### Lattice parameter a, density of states near the Fermi level and formation energy of crystals of space group P4/mmm that contain molybdenum, a worked exercise

Consider the following 6 crystals of space group P4/mmm that contain molybdenum. Their lattice parameter a, density of states near the Fermi level and formation energy were calculated using VASP 6.6.1 at the SOGGA level, and the results are given in the table. Unlike the other columns, the mean atomic mass needs no calculation beyond the formula itself.

```
crystal	mean atomic mass (u)	a (Å)	DOS within 0.2 eV of the Fermi level (states/eV per atom)	formation energy (eV/atom)
NbAl6Mo	43.8	3.7972	0.5	-0.34
Pt2WMo	167.5	2.6997	0.8	-0.25
Rh2WMo	121.4	2.7139	0.5	-0.19
NbCo6Mo	67.8	3.5674	1.0	-0.08
Ru2WMo	120.5	2.7497	1.0	0.07
NbCu6Mo	71.3	4.1290	0.4	0.21
```

The lattice parameter a and the mean atomic mass broadly move in opposite directions: the crystals with a larger lattice parameter a are, for the most part, those with a lower mean atomic mass. Compare NbCu6Mo with NbAl6Mo. The lattice parameter a of NbCu6Mo is larger (4.1290 Å against 3.7972 Å), while its mean atomic mass is higher (71.3 u against 43.8 u).

The 3 crystals that contain niobium have a mean lattice parameter a of 3.8312 Å, while the others average 2.7211 Å. No crystal in the table exceeds the lattice parameter a of NbCu6Mo, which is 4.1290 Å, and none falls below that of Pt2WMo, which is 2.6997 Å.